For 7 point defects in crystals that contain molybdenum, we calculated the distance to the site's neighbours, density of states near the Fermi level and change in volume per atom with PBEsol in GPAW, and the results are listed in the table.

| crystal | crystal structure | defect | mean distance to neighbours (Å) | DOS within 0.4 eV of the Fermi level (states/eV per atom) | change in volume (%) |
|---|---|---|---|---|---|
| TaWMoP3 | Amm2 | 6.67% C | 2.32 | 0.41 | −1.797 |
| Pt2MoSi3 | Pmc2_1 | 25% Pd | 2.45 | 0.22 | −0.386 |
| NbMo2 | CdI2 type | Sn-doped, cell of 27 atoms | 2.91 | 0.87 | 0.329 |
| Mo3Si | Pm-3n | Ge-doped, cell of 32 atoms | 2.74 | 0.49 | 0.360 |
| MoGe2 | I4/mmm | Ti-doped, +1% biaxial strain in the (001) plane, cell of 27 atoms | 2.73 | 0.31 | 0.400 |
| WMoC2 | Pmm2 | 6.25% B | 2.21 | 0.24 | 0.550 |
| Mo | bcc | 6.25% Pb | 2.80 | 0.65 | 2.650 |

The distance to the site's neighbours runs from 2.21 Å for WMoC2 with 6.25% B up to 2.91 Å for Sn-doped NbMo2. A higher density of states near the Fermi level usually goes with a larger distance to the site's neighbours in this table. This is a tendency, and it has exceptions. TaWMoP3 with 6.67% C and Pt2MoSi3 with 25% Pd run against this: TaWMoP3 with 6.67% C has the higher density of states near the Fermi level (0.41 states/eV per atom against 0.22 states/eV per atom), yet its distance to the site's neighbours is smaller (2.32 Å against 2.45 Å).